For 11 films with (11-20) faces, the table gives the surface energy and work function. The values come from calculations with PBE, carried out in Quantum ESPRESSO.

```
crystal,crystal structure,film,surface energy (J/m²),work function (eV)
SnSe2(11-20),P6_222,10.0 Å,0.2,5.132
Sb(11-20),R-3m,13.1 Å,0.4,4.297
ZnPtSn2(11-20),P-3m1,4.4 Å,0.7,4.077
AlAg(11-20),WC type,10.4 Å,0.8,4.078
WMoN2(11-20),P3m1,7.3 Å,1.3,4.173
AuPd(11-20),R-3m,10.1 Å,1.3,5.053
Al3Ni(11-20),R-3m,4.3 Å,1.3,4.383
Al4CoRh(11-20),R-3m,8.1 Å,1.4,4.463
WSiC2(11-20),P3m1,7.8 Å,2.0,4.555
VMoN2(11-20),P-6m2,5.6 Å,2.5,4.312
TaVC(11-20),P3m1,4.5 Å,3.3,3.712
```

The work function is largest for SnSe2(11-20) (5.132 eV). It is smallest for TaVC(11-20) (3.712 eV). No clear trend links the work function to the surface energy here.